Below are the mean nearest-neighbour distance and net spin moment per atom of 6 crystals that contain gallium. Every value was computed with PBEsol using VASP 6.6.1.

| crystal | structure | mean nearest-neighbour distance (Å) | net moment per atom (μB) |
|---|---|---|---|
| CeGa3B3 | R3m | 1.9702 | 0.16 |
| VGaGeC | P3m1 | 2.0955 | 0.18 |
| GaIn2FeS6 | P-6m2 | 2.3857 | 0.26 |
| Ga3FeO6 | R3 | 1.9328 | 0.50 |
| MnGa2Co | P4/mmm | 2.4875 | 0.56 |
| Mn2GaAgTe4 | I-42m | 2.6649 | 1.22 |

Crystals with a larger net spin moment per atom mostly show a larger mean nearest-neighbour distance as well, with some exceptions. This does not hold for Ga3FeO6 and VGaGeC. The net spin moment per atom of Ga3FeO6 is larger (0.50 μB against 0.18 μB), but its mean nearest-neighbour distance of 1.9328 Å is smaller than the 2.0955 Å of VGaGeC. The mean nearest-neighbour distance is largest for Mn2GaAgTe4 and smallest for Ga3FeO6, at 2.6649 Å and 1.9328 Å respectively.